Calculated change in volume per atom and distance to the site's neighbours of point defects in crystals that contain platinum

For 12 point defects in crystals that contain platinum I computed the change in volume per atom and distance to the site's neighbours with SevenNet-l3i5. The calculations were carried out in SevenNet, and the table summarizes the results.

```
crystal    crystal structure                                            defect  change in volume (%)  mean distance to neighbours (Å)
K2PtCl4               P4/mmm                         S-doped, cell of 28 atoms                −0.186                             2.16
ScPt3             Cu3Au type                                          16.7% Li                −0.333                             2.83
MnFeNi5Pt               Pmm2                        Cu-doped, cell of 32 atoms                −1.495                             2.60
PtSi                    Pnma                                          6.25% In                 1.797                             2.80
Pt2Rh              CdI2 type  25% Pd, +1.5% biaxial strain in the (0001) plane                −0.140                             2.79
PtBiTe                 P2_13                        Cl-doped, cell of 24 atoms                −0.964                             2.86
LaPt2Si2              P4/nmm                                            25% Ge                 1.924                             2.52
Pt3Rh             Cu3Au type                                          8.33% Pd                −0.131                             2.79
InCuPt2               P4/mmm                                            25% Sn                 0.104                             2.82
CoPtO2                  R-3m                        Au-doped, cell of 28 atoms                 1.053                             2.09
Al4CuPt               P4/mmm                        Co-doped, cell of 24 atoms                −0.704                             2.41
SrPdPtAs2               Cmme                        Ag-doped, cell of 30 atoms                 1.041                             2.70
```

I find the largest distance to the site's neighbours for Cl-doped PtBiTe (2.86 Å) and the smallest distance to the site's neighbours for Au-doped CoPtO2 (2.09 Å). The distances to the site's neighbours and changes in volume per atom in the table do not vary together in any evident manner. I find a clear difference in distance to the site's neighbours between Au-doped CoPtO2 and Ag-doped SrPdPtAs2, 2.09 Å against 2.70 Å, even though their changes in volume per atom are close at 1.053 % and 1.041 %.